Minimum optical phonon frequency, formation energy and mean nearest-neighbour distance of crystals that contain oxygen

Here we collect 13 crystals that contain oxygen together with their minimum optical phonon frequency, formation energy and mean nearest-neighbour distance. Every value was calculated with SevenNet-l3i5, using SevenNet.

| crystal | min. optical phonon at Γ (cm⁻¹) | formation energy (eV/atom) | mean nearest-neighbour distance (Å) |
|---|---|---|---|
| Sr2LaTaO6 (R-3) | 68 | -3.097 | 2.1572 |
| LaSc2BiO6 (I-42m) | -180 | -2.856 | 2.1610 |
| KCaZrNbO6 (F-43m) | -172 | -2.776 | 2.1985 |
| Sr2ZrSnO6 (Pmna) | -73 | -2.734 | 2.1833 |
| BaYO3 (Imma) | 52 | -2.718 | 2.3502 |
| BaTiAl2O6 (R32) | -306 | -2.658 | 1.9292 |
| HfZnO3 (R-3) | 90 | -2.602 | 2.0491 |
| CaTi2GeO6 (Fm-3m) | -240 | -2.516 | 2.1038 |
| AlTlSiO4 (P6_3) | 33 | -2.505 | 1.8597 |
| HfTiPb2O6 (Pmm2) | -71 | -2.438 | 2.0571 |
| HfSiN2O (Cc) | 109 | -1.890 | 1.7346 |
| KAgH2O2 (Amm2) | -322 | -0.826 | 1.5171 |
| Cu3SeO2 (P-6m2) | -76 | -0.245 | 1.9223 |

As a rule of thumb, a higher formation energy goes with a smaller mean nearest-neighbour distance in this table, with some exceptions. One exception: BaYO3 has a higher formation energy than Sr2LaTaO6 (-2.718 eV/atom against -3.097 eV/atom), while its mean nearest-neighbour distance is larger (2.3502 Å against 2.1572 Å). Compare also CaTi2GeO6 with BaTiAl2O6: with -2.516 eV/atom against -2.658 eV/atom, the formation energy of CaTi2GeO6 is higher, and still the mean nearest-neighbour distance of CaTi2GeO6 is larger, at 2.1038 Å against 1.9292 Å for BaTiAl2O6. The formation energy ranges from -3.097 eV/atom for Sr2LaTaO6 up to -0.245 eV/atom for Cu3SeO2. In the table of phonon frequencies, a negative value stands for an imaginary frequency. When one appears, the structure is not stable in this form. Whether all of these crystals can be made is not something these calculations reveal. Some exist only on paper.